Table of formation energy, Debye temperature and bulk modulus for crystals of space group P3m1

This data set holds 15 crystals of space group P3m1 with their formation energy, Debye temperature and bulk modulus, all calculated with PET-MAD-S 1.6 using UPET.

```
crystal	formation energy (eV/atom)	elastic Debye temperature (K)	bulk modulus (GPa)
WMoC	-0.0541	446	289.0
HfTiPC	-1.0088	451	166.6
Al2BSbP2	-0.3562	475	83.7
Cd2AsCl	-0.5241	160	31.5
InCuSeS	-0.5182	224	62.2
Si11Ge	0.0176	556	86.2
Zn4TeSe2S	-0.7978	275	59.3
Nb2V2CN3	-0.9714	822	287.1
Al6SbAs3N2	-0.4285	350	82.0
B3P2N	-0.3214	1064	203.1
ZrZnN2	-1.1739	547	195.9
SiGeSn2	0.1043	261	54.2
ZnHgSe2	-0.5315	189	52.1
Sc3Al3Ga2N8	-1.4354	618	172.8
Zn2Hg2SeS3	-0.5599	209	60.1
```

Of all entries, WMoC had the highest bulk modulus, at 289.0 GPa, and Cd2AsCl the lowest, at 31.5 GPa. Where the bulk modulus was higher, the Debye temperature was mostly higher too.

Not every pair followed it. WMoC had a higher bulk modulus than Si11Ge (289.0 GPa against 86.2 GPa), but a Debye temperature of 446 K, which was lower than the 556 K of Si11Ge. With almost equal bulk moduli, 289.0 GPa for WMoC and 287.1 GPa for Nb2V2CN3, the two crystals still differed clearly in Debye temperature: 446 K against 822 K.